Calculated distance to the site's neighbours, density of states near the Fermi level, substitution energy and change in volume per atom of tin-doped crystals

Every value in the table below is a calculated one: the unnamed code was used with HSE06 to obtain the distance to the site's neighbours, density of states near the Fermi level, substitution energy and change in volume per atom of 14 tin-doped crystals.

| crystal | crystal structure | defect | mean distance to neighbours (Å) | DOS within 0.4 eV of the Fermi level (states/eV per atom) | substitution energy (eV) | change in volume (%) |
|---|---|---|---|---|---|---|
| FeCo2Si | Heusler | Sn-doped, cell of 32 atoms | 2.535 | 0.1 | 1.747 | 2.6 |
| AlP | NiAs type | Sn-doped, cell of 72 atoms | 2.613 | 0.1 | 1.627 | 0.9 |
| CuPd | CsCl type | Sn-doped, cell of 32 atoms | 2.635 | 0.2 | −2.455 | 1.5 |
| BaCu4As2 | R-3m | Sn-doped, cell of 28 atoms | 2.669 | 0.2 | 1.156 | 2.1 |
| IrGe4 | P3_121 | Sn-doped, cell of 30 atoms | 2.678 | 0.2 | 0.174 | 1.5 |
| AlNi | CsCl type | Sn-doped, cell of 32 atoms | 2.691 | 0.3 | 3.567 | 4.0 |
| NbAlRu2 | Heusler | Sn-doped, cell of 32 atoms | 2.703 | 0.2 | 1.901 | 1.0 |
| V3Ge | Pm-3n | Sn-doped, cell of 32 atoms | 2.739 | 0.8 | 1.235 | 1.5 |
| AlCuPt2 | P4/mmm | Sn-doped, cell of 32 atoms | 2.763 | 0.2 | 1.563 | 1.7 |
| Ti5Se4 | I4/m | Sn-doped, cell of 27 atoms | 2.833 | 0.4 | 3.128 | 3.0 |
| BaMg2Ge2 | I4/mmm | Sn-doped, cell of 25 atoms | 2.837 | 0.3 | 0.913 | 1.1 |
| Nb4Al3 | P6/mmm | Sn-doped, cell of 28 atoms | 2.868 | 0.6 | 1.095 | 1.2 |
| Ti2CuSb3 | P-4m2 | Sn-doped, cell of 24 atoms | 2.896 | 0.5 | 0.747 | 0.3 |
| Zr5Ge3 | P6_3/mcm | Sn-doped, cell of 32 atoms | 3.009 | 0.4 | 0.895 | 1.2 |

The distance to the site's neighbours is largest for Sn-doped Zr5Ge3 (3.009 Å) and smallest for Sn-doped FeCo2Si (2.535 Å). If you sort the table by distance to the site's neighbours, you will find that a larger distance to the site's neighbours generally means a higher density of states near the Fermi level. One exception is worth pointing out: Sn-doped Zr5Ge3 has a larger distance to the site's neighbours than Sn-doped V3Ge (3.009 Å against 2.739 Å), but its density of states near the Fermi level is lower, 0.4 states/eV per atom compared with 0.8 states/eV per atom.

The defects are taken as neutral. Their energies are given for atoms exchanged with the pure elements.